## Films with (110) faces: minimum direct gap and ionisation energy

Below are minimum direct gap and ionisation energy of 9 films with (110) faces. All values come from HSE06 calculations in Quantum ESPRESSO. Structural relaxation preceded these calculations and was done with r2SCAN.

```
crystal     crystal structure             film  minimum direct gap (eV)  ionisation energy (eV)
SrH2(110)            fluorite            8.3 Å                     2.61                     4.0
NaHS(110)              P2_1/m            8.7 Å                     4.31                     5.7
LiCl(110)           rock salt            3.6 Å                     6.37                     7.9
CsH(110)            CsCl type           13.1 Å                     3.48                     3.4
LaVO4(110)           I4_1/amd            7.9 Å                     4.37                     8.1
Ba2S3(110)             I4_1md            8.3 Å                     3.17                     5.0
Si(110)                  Ia-3  9.3 Å, H-capped                     1.18                     4.9
NbN(110)               I4_1md            5.1 Å                     0.65                     3.0
BP(110)           zinc blende           16.0 Å                     2.32                     6.0
```

The minimum direct gap and the ionisation energy largely follow each other: a larger minimum direct gap usually comes with a higher ionisation energy. One exception is CsH(110) compared with BP(110): its minimum direct gap is larger (3.48 eV against 2.32 eV), but its ionisation energy is lower (3.4 eV against 6.0 eV). LiCl(110) has the largest minimum direct gap in the table, 6.37 eV. The smallest minimum direct gap, 0.65 eV, belongs to NbN(110).